**The band gap and effective hole mass of crystals of three elements**

In this section we look at 15 crystals of three elements, whose band gap and effective hole mass were calculated with r2SCAN in the unnamed code and are given in the table below. The column for the mean atomic mass requires no calculation, as it is given by the formula of each crystal.

```json
[
  {"crystal": "K3MoI6", "structure": "Fm-3m", "band gap (eV)": 2.1, "hole mass (mₑ)": 2.2, "mean atomic mass (u)": 97},
  {"crystal": "Li3PS4", "structure": "Pmn2_1", "band gap (eV)": 3.2, "hole mass (mₑ)": 1.4, "mean atomic mass (u)": 23},
  {"crystal": "Gd2Ti2O7", "structure": "Fd-3m", "band gap (eV)": 3.2, "hole mass (mₑ)": 1.3, "mean atomic mass (u)": 47},
  {"crystal": "LuAlO3", "structure": "P6_3/mmc", "band gap (eV)": 4.2, "hole mass (mₑ)": 1.2, "mean atomic mass (u)": 50},
  {"crystal": "Li3Ag5O4", "structure": "C2/m", "band gap (eV)": 1.1, "hole mass (mₑ)": 0.9, "mean atomic mass (u)": 52},
  {"crystal": "Na4LiH5", "structure": "I4/mmm", "band gap (eV)": 4.3, "hole mass (mₑ)": 0.9, "mean atomic mass (u)": 10},
  {"crystal": "GaAlN2", "structure": "Pmc2_1", "band gap (eV)": 3.6, "hole mass (mₑ)": 0.6, "mean atomic mass (u)": 31},
  {"crystal": "TlAgTe", "structure": "Pnma", "band gap (eV)": 0.9, "hole mass (mₑ)": 0.6, "mean atomic mass (u)": 147},
  {"crystal": "InTlS2", "structure": "I222", "band gap (eV)": 0.8, "hole mass (mₑ)": 0.6, "mean atomic mass (u)": 96},
  {"crystal": "HfNiGe", "structure": "half-Heusler", "band gap (eV)": 0.7, "hole mass (mₑ)": 0.5, "mean atomic mass (u)": 103},
  {"crystal": "Zr2SN2", "structure": "P6_3/mmc", "band gap (eV)": 0.9, "hole mass (mₑ)": 0.5, "mean atomic mass (u)": 49},
  {"crystal": "Ga3In2N5", "structure": "R3m", "band gap (eV)": 0.5, "hole mass (mₑ)": 0.3, "mean atomic mass (u)": 51},
  {"crystal": "B6Sb5P", "structure": "P31m", "band gap (eV)": 0.9, "hole mass (mₑ)": 0.3, "mean atomic mass (u)": 59},
  {"crystal": "Al4SbAs3", "structure": "P-43m", "band gap (eV)": 1.1, "hole mass (mₑ)": 0.2, "mean atomic mass (u)": 57},
  {"crystal": "LaNiBi", "structure": "half-Heusler", "band gap (eV)": 0.5, "hole mass (mₑ)": 0.2, "mean atomic mass (u)": 136}
]
```

In most cases, a crystal with a larger band gap also has a larger effective hole mass, though this should be read as a tendency rather than a strict rule. Na4LiH5 is one case that doesn't fit. Its band gap of 4.3 eV is larger than the 2.1 eV of K3MoI6. Its effective hole mass of 0.9 mₑ is smaller than the 2.2 mₑ of K3MoI6.